For 14 point defects in crystals that contain copper I calculated the distance to the site's neighbours and change in volume per atom with PET-OMat-S+D3(BJ) in UPET 0.3.1. The results are in the table that follows.

```
crystal      crystal structure                      defect  mean distance to neighbours (Å)  change in volume (%)
BaCuSi2P3               P2_1/m  Sr-doped, cell of 42 atoms                             3.26                 -1.10
CdCuAgSiTe4                I-4  Bi-doped, cell of 40 atoms                             2.98                  2.39
CuBiSCl2                  Cmcm                    16.7% Sn                             2.97                 -0.35
InCuTe2                  I-42d                    12.5% Bi                             2.75                  0.50
Cu3AgI4                  P-43m  Zn-doped, cell of 32 atoms                             2.65                 -0.18
Al3CuAs2Se2              P-4m2  Ge-doped, cell of 32 atoms                             2.51                  0.70
CdCu2GeSe4               I-42m                      25% As                             2.43                 -0.92
CuSbS2                    Pnma  Ti-doped, cell of 32 atoms                             2.36                  0.55
SrCu2O2               I4_1/amd                      25% Cd                             2.30                 15.31
CuAg3Cl4                 P-43m  Co-doped, cell of 32 atoms                             2.29                  0.29
Cu2O                     Pn-3m                    6.25% Ge                             2.12                  0.51
AlCuO2                P6_3/mmc  Sn-doped, cell of 32 atoms                             2.05                  4.72
MgCu2SiS4               Pmn2_1   B-doped, cell of 32 atoms                             1.94                 -2.34
GaCuO2                  Pna2_1                      25% Al                             1.78                 -1.82
```

Of all entries, Sr-doped BaCuSi2P3 shows the largest distance to the site's neighbours (3.26 Å), while GaCuO2 with 25% Al shows the smallest distance to the site's neighbours (1.78 Å). Change in volume per atom and distance to the site's neighbours do not appear to be related in any obvious way here. I split the table into the 4 crystals that contain oxygen and the remainder. The mean distance to the site's neighbours is 2.06 Å in the first group and 2.61 Å in the second.